**Values of mean nearest-neighbour distance, lattice parameter c and lattice parameter b obtained for crystals of space group Pnnm**

The table below lists the mean nearest-neighbour distance, lattice parameter c and lattice parameter b of 7 crystals of space group Pnnm, as calculated with rev-vdW-DF2 in CP2K.

\begin{tabular}{lrrr}
\hline
crystal & mean nearest-neighbour distance (Å) & c (Å) & b (Å) \\
\hline
NiAs2 & 2.37 & 3.5772 & 5.85 \\
FeAs2 & 2.37 & 2.9007 & 6.01 \\
PtGe2 & 2.54 & 3.0228 & 6.30 \\
PtSi2 & 2.40 & 2.8504 & 6.07 \\
RuSb2 & 2.67 & 3.2613 & 6.79 \\
RuBi2 & 2.77 & 3.4001 & 7.05 \\
NiSb2 & 2.58 & 3.8949 & 6.42 \\
\hline
\end{tabular}

The mean nearest-neighbour distance and the lattice parameter b generally rose together: a larger mean nearest-neighbour distance mostly went with a larger lattice parameter b.